PBEsol calculations in VASP 6.6.1 gave the density and volume per atom listed here for 10 crystals of space group P4/mmm. No calculation is needed for the mean atomic mass: the formula gives it.

| crystal | mean atomic mass (u) | density (g/cm³) | volume per atom (Å³) |
|---|---|---|---|
| MgTi6AlC2 | 36.25 | 4.13 | 14.59 |
| Sb | 121.76 | 7.04 | 28.74 |
| NaAgO | 48.95 | 5.29 | 15.38 |
| Ti3NbAl4 | 43.05 | 4.50 | 15.89 |
| MnCd3 | 98.04 | 8.83 | 18.44 |
| Rb2BrCl | 71.57 | 3.15 | 37.72 |
| BaSrW2O6 | 68.86 | 8.91 | 12.83 |
| Ga2TeS | 74.78 | 5.85 | 21.22 |
| AgSn | 113.29 | 8.96 | 21.01 |
| Sr2VMnO6 | 37.71 | 5.69 | 11.01 |

Where the volume per atom is larger, the mean atomic mass tends to be higher too. Compare Rb2BrCl and AgSn: the volume per atom is 37.72 Å³ against 21.01 Å³, so larger for Rb2BrCl, but the mean atomic mass of Rb2BrCl, 71.57 u, is lower than the 113.29 u of AgSn. A further exception concerns Ti3NbAl4 and BaSrW2O6. Although the volume per atom of Ti3NbAl4 is larger (15.89 Å³ against 12.83 Å³), its mean atomic mass is lower (43.05 u against 68.86 u). The 3 crystals that contain oxygen average 13.07 Å³ in volume per atom, the others 22.52 Å³.

Whether every crystal here can be made is not shown by such calculations, and some exist only on paper.